Calculated mean nearest-neighbour distance, elastic constant C44 and longitudinal speed of sound across crystals of three elements

We run MACE with MACE-MPA-0 on 9 crystals of three elements and report their calculated mean nearest-neighbour distance, elastic constant C44 and longitudinal speed of sound in the table.

```json
[
  {"crystal": "Ti2CoCu", "structure": "P4/mmm", "mean nearest-neighbour distance (Å)": 2.60, "C44 (GPa)": 29.25, "longitudinal speed of sound (km/s)": 4.956},
  {"crystal": "VWSi4", "structure": "I4_1/amd", "mean nearest-neighbour distance (Å)": 2.58, "C44 (GPa)": 153.68, "longitudinal speed of sound (km/s)": 7.762},
  {"crystal": "Ga5SbAs4", "structure": "R3m", "mean nearest-neighbour distance (Å)": 2.50, "C44 (GPa)": 25.23, "longitudinal speed of sound (km/s)": 4.269},
  {"crystal": "AlGa3S6", "structure": "R3", "mean nearest-neighbour distance (Å)": 2.40, "C44 (GPa)": 15.17, "longitudinal speed of sound (km/s)": 5.572},
  {"crystal": "CrMoC2", "structure": "P4/mmm", "mean nearest-neighbour distance (Å)": 2.11, "C44 (GPa)": 88.79, "longitudinal speed of sound (km/s)": 7.954},
  {"crystal": "YSb5O12", "structure": "R-3m", "mean nearest-neighbour distance (Å)": 2.04, "C44 (GPa)": 37.40, "longitudinal speed of sound (km/s)": 5.285},
  {"crystal": "ZnPtO2", "structure": "R-3m", "mean nearest-neighbour distance (Å)": 2.00, "C44 (GPa)": 43.01, "longitudinal speed of sound (km/s)": 4.375},
  {"crystal": "SrCu7O12", "structure": "Im-3", "mean nearest-neighbour distance (Å)": 1.94, "C44 (GPa)": 55.23, "longitudinal speed of sound (km/s)": 6.159},
  {"crystal": "Si4SnC5", "structure": "I-4m2", "mean nearest-neighbour distance (Å)": 1.93, "C44 (GPa)": 157.46, "longitudinal speed of sound (km/s)": 9.263}
]
```

Crystals with a higher longitudinal speed of sound mostly have a higher elastic constant C44 as well. An exception is AlGa3S6, whose longitudinal speed of sound of 5.572 km/s is higher than that of ZnPtO2 (4.375 km/s), while its elastic constant C44, 15.17 GPa, is lower than that of ZnPtO2, 43.01 GPa.